Values of density of states near the Fermi level and outward shift of the neighbours for point defects in crystals that contain strontium

This table gives calculated density of states near the Fermi level and outward shift of the neighbours for 9 point defects in crystals that contain strontium. The calculations used r2SCAN and were run in VASP.

```
crystal     crystal structure                               defect  DOS within 0.4 eV of the Fermi level (states/eV per atom)  mean outward shift of neighbours (Å)
Sr2ZrRuO6                I4/m         Sr vacancy, cell of 29 atoms                                                      0.150                                 0.057
SrAg4SbAs                 R3m  Ag-on-As antisite, cell of 28 atoms                                                      0.213                                 0.105
SrAuSi3                  I4mm  Si-on-Au antisite, cell of 25 atoms                                                      0.221                                 0.003
SrAg2Si2               I4/mmm  Ag-on-Si antisite, cell of 25 atoms                                                      0.311                                 0.182
SrAlSi                  P-6m2  Al-on-Si antisite, cell of 24 atoms                                                      0.353                                 0.025
Sr2Sc2As2C              P-6m2          C vacancy, cell of 27 atoms                                                      0.401                                 0.289
SrGa2                  P6/mmm         Sr vacancy, cell of 23 atoms                                                      0.458                                -0.008
SrPt2             cubic Laves         Pt vacancy, cell of 23 atoms                                                      0.503                                 0.033
SrIr2             cubic Laves         Ir vacancy, cell of 23 atoms                                                      0.842                                 0.094
```

At 0.842 states/eV per atom, the Ir vacancy in SrIr2 has the highest density of states near the Fermi level in the table, and the Sr vacancy in Sr2ZrRuO6, at 0.150 states/eV per atom, has the lowest. Within this set, the density of states near the Fermi level does not follow the outward shift of the neighbours in any recognizable way.